Films that contain oxygen, with calculated electron affinity, surface energy, ionisation energy and band gap

The table below lists electron affinity, surface energy, ionisation energy and band gap for 14 films that contain oxygen, calculated with PBEsol in VASP.

| crystal | crystal structure | film | electron affinity (eV) | surface energy (J/m²) | ionisation energy (eV) | band gap (eV) |
|---|---|---|---|---|---|---|
| GeTe2O6(010) | P2_1/c | 6.9 Å | 4.074 | 0.5 | 6.671 | 2.6 |
| La2SO2(10-11) | P-3m1 | 12.4 Å | 2.023 | 0.6 | 4.864 | 2.8 |
| LuVO4(110) | I4_1/amd | 7.4 Å | 5.018 | 0.9 | 7.637 | 2.6 |
| CaTiO3(001) | Pnma | 10.7 Å | 3.473 | 1.0 | 6.186 | 2.7 |
| MgZn5O6(100) | C2 | 4.8 Å | 4.225 | 1.1 | 6.008 | 1.8 |
| SrTiO3(100) | I4/mcm | 8.2 Å | 3.785 | 1.1 | 6.210 | 2.4 |
| TiSiO4(010) | Cmmm | 9.4 Å | 6.833 | 1.3 | 7.386 | 0.6 |
| SiO2(001) | rutile | 5.4 Å | 3.692 | 1.3 | 7.972 | 4.3 |
| YScO3(11-20) | R3c | 8.3 Å | 2.313 | 1.3 | 5.940 | 3.6 |
| Y2Hf2O7(010) | C2/m | 4.7 Å | 1.924 | 1.3 | 5.117 | 3.2 |
| TaGaO4(010) | P2/c | 16.7 Å | 4.345 | 1.4 | 7.598 | 3.3 |
| Al2Si2O7(001) | C2/c | 13.2 Å | 2.107 | 1.5 | 6.893 | 4.8 |
| SiGeO4(001) | P2_1 | 14.1 Å | 5.228 | 1.6 | 8.082 | 2.9 |
| HfGeO4(101) | I4_1/a | 8.8 Å | 2.949 | 1.7 | 6.246 | 3.3 |

A larger electron affinity mostly goes together with a higher ionisation energy in this table. MgZn5O6(100) and Al2Si2O7(001) do not follow the tendency. The electron affinity is 4.225 eV for MgZn5O6(100) and 2.107 eV for Al2Si2O7(001), so larger for MgZn5O6(100), while the ionisation energy of MgZn5O6(100) (6.008 eV) is lower than that of Al2Si2O7(001) (6.893 eV). The largest electron affinity in the table is that of TiSiO4(010), at 6.833 eV, and the smallest is that of Y2Hf2O7(010), at 1.924 eV. For the 3 entries that contain titanium, the mean electron affinity comes to 4.697 eV. The rest of the table averages 3.445 eV.